# Calculated surface energy and mean nearest-neighbour distance for films that contain niobium

The table lists surface energy and mean nearest-neighbour distance for 18 films that contain niobium. All values were calculated with PET-MAD-S 1.6 in UPET 0.3.1.

| crystal | crystal structure | film | surface energy (J/m²) | mean nearest-neighbour distance (Å) |
|---|---|---|---|---|
| TaNb2C3(001) | Immm | 9.5 Å | 3.277 | 2.162 |
| TaNbP2(100) | Imm2 | 10.0 Å | 2.738 | 2.478 |
| TaNbTeC(100) | Imm2 | 4.8 Å | 1.132 | 2.245 |
| Ta2NbN3(10-10) | P-62c | 13.6 Å | 3.074 | 2.046 |
| NbMoSi4(100) | Cmmm | 6.9 Å | 2.141 | 2.583 |
| TiNbAlC(11-20) | P-3m1 | 6.1 Å | 2.619 | 2.226 |
| Nb2C(100) | Pnma | 10.9 Å | 3.195 | 2.148 |
| NbMo5(100) | P2/m | 11.0 Å | 3.192 | 2.602 |
| TiNbO4(010) | Cmmm | 6.7 Å | 0.631 | 1.910 |
| Nb2CN(11-20) | P3m1 | 6.6 Å | 1.808 | 2.007 |
| Nb2GeSe(100) | Imm2 | 6.9 Å | 1.962 | 2.562 |
| TiNbSi2(100) | Immm | 7.1 Å | 1.899 | 2.580 |
| NbWO4(100) | Cmmm | 10.4 Å | 1.934 | 1.957 |
| Nb2VN3(100) | Pmn2_1 | 4.4 Å | 3.200 | 2.043 |
| Nb2WMo2(100) | C2/m | 19.5 Å | 2.694 | 2.673 |
| Nb8Au(101) | I4/mmm | 9.5 Å | 2.371 | 2.712 |
| TaNbAsP(010) | Pc | 9.6 Å | 1.937 | 2.512 |
| NbN(11-20) | NiAs type | 4.5 Å | 2.663 | 2.066 |

In this table, surface energy and mean nearest-neighbour distance show no clear relation. Compare Nb2C(100) (surface energy 3.195 J/m², mean nearest-neighbour distance 2.148 Å) with NbMo5(100) (surface energy 3.192 J/m², mean nearest-neighbour distance 2.602 Å). Close in the first, clearly apart in the second.